**The density, mean nearest-neighbour distance and density of states near the Fermi level of crystals that contain molybdenum**

Using TPSS calculations run in VASP 6.6.1, the density, mean nearest-neighbour distance and density of states near the Fermi level were determined for 10 crystals that contain molybdenum. The results are shown below. Unlike the other columns, the mean atomic mass does not come from the calculations. It is fixed by the formula of each crystal.

```
crystal    structure  mean atomic mass (u)  density (g/cm³)  mean nearest-neighbour distance (Å)  DOS within 0.2 eV of the Fermi level (states/eV per atom)
TaMo3          Pm-3n                117.20             11.8                                2.621                                                        0.9
ZrTiIrMo       F-43m                106.82             10.8                                2.773                                                        0.8
Ta3Mo2          Fmmm                146.95             14.4                                2.738                                                        0.8
CrMoN2         P-3m1                 43.99              8.0                                2.073                                                        0.7
ZrHfMo2N4     P4/mmm                 64.71              9.7                                2.212                                                        0.6
WMo        CsCl type                139.90             14.8                                2.731                                                        0.5
TaW2Mo3       P4/mmm                139.41             14.4                                2.745                                                        0.5
Li5MoAs2N     P4/mmm                 32.72              4.0                                2.232                                                        0.4
MoO2        P4_2/mnm                 42.65              6.4                                1.971                                                        0.3
TaMoN         P4/nmm                 96.97             12.9                                2.196                                                        0.3
```

- The density ranges from 4.0 g/cm³ for Li5MoAs2N to 14.8 g/cm³ for WMo.
- On the whole, the density follows the mean atomic mass, with crystals of higher mean atomic mass mostly showing a higher density.
- The trend does not hold for every pair. For TaMo3 the mean atomic mass is 117.20 u, higher than the 96.97 u of TaMoN, but the density of TaMo3 is 11.8 g/cm³, which is lower than the 12.9 g/cm³ found for TaMoN.
- Although the atoms of TaMo3 are heavier than those of TaMoN, TaMo3 is the less dense of the two. This is because its volume per atom is larger, 16.494 Å³ compared with 12.437 Å³, and density is mean atomic mass divided by volume per atom.
- Taking the 4 crystals that contain tantalum as one group, their mean density comes to 13.4 g/cm³, against 8.9 g/cm³ for all other crystals in the table.